Table of work function and density of states near the Fermi level: films that contain tantalum

We calculated the work function and density of states near the Fermi level of 8 films that contain tantalum with vdW-DF-cx in VASP and give the results in the table. All structures used here come from an earlier relaxation with PBE.

| crystal | crystal structure | film | work function (eV) | DOS within 0.2 eV of the Fermi level (states/eV per atom) |
|---|---|---|---|---|
| TaGe2(0001) | P6_222 | 9.1 Å | 4.53 | 0.646 |
| TiTa2Mo3(100) | – | 10 Å, Ti at the surface | 3.78 | 1.247 |
| TaNbAsP(010) | Imm2 | 6.8 Å | 4.80 | 0.597 |
| TaMo(100) | – | 10 Å, Ta at the surface | 4.06 | 1.274 |
| Ta2NbMo3(100) | – | 10 Å, Nb at the surface | 3.94 | 1.329 |
| TaW2MoSi8(100) | – | 9 Å, Ta at the surface | 4.28 | 0.531 |
| TaNb2C3(001) | Immm | 14.3 Å | 4.03 | 0.415 |
| TiTa(010) | Cmmm | 4.6 Å | 4.55 | 1.908 |

The work function is largest for TaNbAsP(010) (4.80 eV) and smallest for TiTa2Mo3(100) (3.78 eV). The work functions do not follow the densities of states near the Fermi level in any clear way in these data.